Here we look at 8 crystals that contain barium. Their band gap, mean nearest-neighbour distance and density were calculated with WC, using SIESTA, and are given in the table. The mean atomic mass column is simply worked out from each formula.

```
crystal    structure  band gap (eV)  mean nearest-neighbour distance (Å)  density (g/cm³)  mean atomic mass (u)
BaPb2      CdI2 type          0.000                                3.229              8.3                 183.9
Ba3BiN      P6_3/mmc          0.645                                2.895              6.4                 127.0
BaTiO3           R-3          3.507                                2.054              5.5                  46.6
Ba2HfO4       I4/mmm          3.413                                2.240              7.4                  73.9
BaTiO3          Amm2          2.019                                2.079              6.1                  46.6
BaCaZr2O6       Amm2          3.240                                2.155              5.3                  45.6
BaCaTi2O6      Fm-3m          1.782                                2.123              5.1                  36.9
BaCaSn2O6      Fm-3m          0.664                                2.223              6.1                  51.1
```

The density ranges from 5.1 g/cm³ for BaCaTi2O6 up to 8.3 g/cm³ for BaPb2. In general, the density and the mean atomic mass go up together, although not in every case. This does not hold for Ba2HfO4 and Ba3BiN, though: the density of Ba2HfO4 is higher (7.4 g/cm³ compared with 6.4 g/cm³), yet its mean atomic mass is lower than that of Ba3BiN (73.9 u compared with 127.0 u). Although Ba3BiN has the heavier atoms, they are spread over more volume, 33.07 Å³ versus 16.48 Å³ for Ba2HfO4. That is why Ba3BiN is the less dense of the two. For the 3 crystals in the table that contain calcium, the mean density comes to 5.5 g/cm³. For all the others it is 6.7 g/cm³.